# Crystals that contain gallium: effective hole mass and band gap

For 15 crystals that contain gallium, the effective hole mass and band gap were calculated with TASK, using VASP 6.6.1. The results are gathered in the table below. These calculations start from structures that had been relaxed with PBEsol, not with the method used for the values themselves. Unlike the other columns, the mean atomic mass does not come from the calculations but from the formula of each crystal.

| crystal | structure | hole mass (mₑ) | band gap (eV) | mean atomic mass (u) |
|---|---|---|---|---|
| GaInHgTe4 | I-4 | 0.23 | 1.50 | 127.9 |
| AlGa3In2Sb3As3 | P1 | 0.12 | 0.62 | 88.0 |
| LiGaHg2Te4 | I-4 | 0.29 | 1.35 | 123.5 |
| NaGaS2 | I-42d | 0.83 | 4.62 | 39.2 |
| GaAuS2 | I-42d | 0.37 | 0.91 | 82.7 |
| GaCuHg2Te4 | I-4 | 0.09 | 0.37 | 130.6 |
| MnGaInTe4 | I-4 | 0.26 | 1.13 | 107.1 |
| AgGaS2 | I-42d | 0.65 | 2.30 | 60.4 |
| GaInCdTe4 | I-4 | 0.27 | 1.86 | 115.3 |
| Al2Ga3InSb3As3 | P1 | 0.16 | 0.76 | 80.7 |
| CaGaInTe4 | I-4 | 0.51 | 1.51 | 105.0 |
| MgGaInTe4 | I-4 | 0.32 | 1.97 | 102.7 |
| GaAgHg2Te4 | I-4 | 0.09 | 0.38 | 136.1 |
| GdGaO3 | R3c | 1.88 | 5.60 | 55.0 |
| GaCuS2 | I-42d | 0.57 | 1.93 | 49.3 |

The 8 crystals that contain tellurium have a mean effective hole mass of 0.26 mₑ, while the others average 0.65 mₑ. There is a tendency in the table for the effective hole mass to be larger where the band gap is larger. GaInHgTe4 and GaAuS2 are one example that goes against this tendency. GaInHgTe4 has the larger band gap (1.50 eV against 0.91 eV), but its effective hole mass is smaller: 0.23 mₑ against 0.37 mₑ. Not every crystal in this list has necessarily been made, and calculations like these cannot show whether it can be. Some exist only on paper.